Calculations with PET-OMat-S+D3(BJ) in UPET 0.3.1 were made for 8 crystals of two elements, and the Young's modulus and Poisson's ratio obtained from them are listed below. The column with the mean atomic mass did not come from the calculations but from the formulas.

```
crystal	structure	Young's modulus (GPa)	mean atomic mass (u)	Poisson's ratio
Bi2Te3	R-3m	46.5	160	0.3124
SrTe2	Pa-3	12.0	114	0.4229
ZnSe	zinc blende	71.8	72	0.3101
HfO2	P4_2/nmc	190.9	70	0.3296
Cu2S	antifluorite	75.2	53	0.4021
SnO2	Pbcn	206.5	50	0.3035
Na2S	antifluorite	44.1	26	0.2871
PF5	I4/m	33.6	21	0.2371
```

- Crystals with a higher mean atomic mass tended to have a higher Poisson's ratio as well.
- An exception was found in Bi2Te3 and Cu2S. Although the mean atomic mass was higher for Bi2Te3 (160 u) than for Cu2S (53 u), the Poisson's ratio of Bi2Te3 was lower: 0.3124 against 0.4021.
- Of all the crystals listed, SrTe2 had the highest Poisson's ratio and PF5 the lowest.